Longitudinal speed of sound, estimated Vickers hardness and transverse speed of sound of crystals that contain phosphorus

The table lists 16 crystals that contain phosphorus with their longitudinal speed of sound, estimated Vickers hardness and transverse speed of sound. All values were calculated with PBEsol+D3(BJ) in SIESTA.

| crystal | longitudinal speed of sound (km/s) | estimated Vickers hardness (GPa) | transverse speed of sound (km/s) |
|---|---|---|---|
| In3AsPN (Imm2) | 4.577 | 4.5 | 2.273 |
| In3As2P (Imm2) | 4.318 | 4.3 | 2.288 |
| In2AsP (P-4m2) | 4.422 | 4.4 | 2.357 |
| GaInAsP (Pmm2) | 4.895 | 5.6 | 2.704 |
| GaIn3P4 (P-43m) | 5.078 | 5.4 | 2.754 |
| Ga3As2P (P3m1) | 5.260 | 6.9 | 3.037 |
| Ga2AsP (P3m1) | 5.414 | 7.0 | 3.106 |
| AlInP2 (P3m1) | 5.825 | 5.5 | 3.126 |
| Ga2AsP (P-4m2) | 5.415 | 7.1 | 3.136 |
| Ga3AsPN (Imm2) | 5.639 | 7.8 | 3.154 |
| GaP (wurtzite) | 6.077 | 7.7 | 3.498 |
| Al3As2P (Imm2) | 6.348 | 6.2 | 3.520 |
| AlGaPN (R3m) | 6.952 | 8.6 | 3.800 |
| Al5As2P3 (I-4m2) | 6.872 | 6.5 | 3.803 |
| Al3P2N (P3m1) | 8.062 | 7.4 | 4.328 |
| Al2PN (P3m1) | 8.238 | 8.1 | 4.398 |

AlGaPN has the highest estimated Vickers hardness in the table, 8.6 GPa. In3As2P has the lowest, 4.3 GPa. As a rule, the transverse speed of sound is higher where the estimated Vickers hardness is higher. The rule does not always hold. Al5As2P3 and Ga3AsPN are a counterexample. With 7.8 GPa against 6.5 GPa, Ga3AsPN has the higher estimated Vickers hardness. But its transverse speed of sound is lower: 3.154 km/s, against 3.803 km/s for Al5As2P3. The mean estimated Vickers hardness is 5.0 GPa for the 6 crystals that contain indium, and 7.3 GPa for the rest.